Films with (001) faces: density of states near the Fermi level and work function

The 10 films with (001) faces in this table are compared by density of states near the Fermi level and work function. The calculations used SCAN and were run in GPAW 26.7.0. The structures were not relaxed with the method used here but were obtained earlier with PBE.

```
crystal        crystal structure                     film  DOS within 0.2 eV of the Fermi level (states/eV per atom)  work function (eV)
LaLu2Se3(001)                  –   9 Å, Lu at the surface                                                      0.396                 3.1
TaNb2C3(001)              I4/mmm                    6.7 Å                                                      0.348                 3.4
In(001)                      bcc                   11.5 Å                                                      0.511                 3.9
HfSi(001)                   Pnma                   10.5 Å                                                      0.568                 4.1
Ca2Ag7(001)                 Cmcm                    7.1 Å                                                      0.283                 4.1
Al2Ga(001)                I4/mmm                   17.6 Å                                                      0.382                 4.3
CuAuSn2(001)                Pnnm                    6.5 Å                                                      0.645                 4.6
Ta2Mo(001)                  Fmmm                   13.6 Å                                                      0.927                 4.7
W3Si4As2(001)                  –  12 Å, As at the surface                                                      0.679                 5.0
Ta2Au(001)                     –  10 Å, Au at the surface                                                      0.889                 5.1
```

With some exceptions, the crystals with larger work functions are also those with higher densities of states near the Fermi level. The tendency does not hold for Ca2Ag7(001) and LaLu2Se3(001). The work function of Ca2Ag7(001), 4.1 eV, is larger than that of LaLu2Se3(001), 3.1 eV, but its density of states near the Fermi level, 0.283 states/eV per atom, is lower than the 0.396 states/eV per atom of LaLu2Se3(001). A further case is given by Al2Ga(001), whose work function is 4.3 eV and thus larger than that of In(001) (3.9 eV). Its density of states near the Fermi level, however, is lower: 0.382 states/eV per atom for Al2Ga(001) against 0.511 states/eV per atom for In(001). The density of states near the Fermi level ranges from 0.283 states/eV per atom for Ca2Ag7(001) to 0.927 states/eV per atom for Ta2Mo(001). Averaged over the 3 crystals that contain tantalum, the density of states near the Fermi level is 0.721 states/eV per atom, compared with 0.495 states/eV per atom for the rest.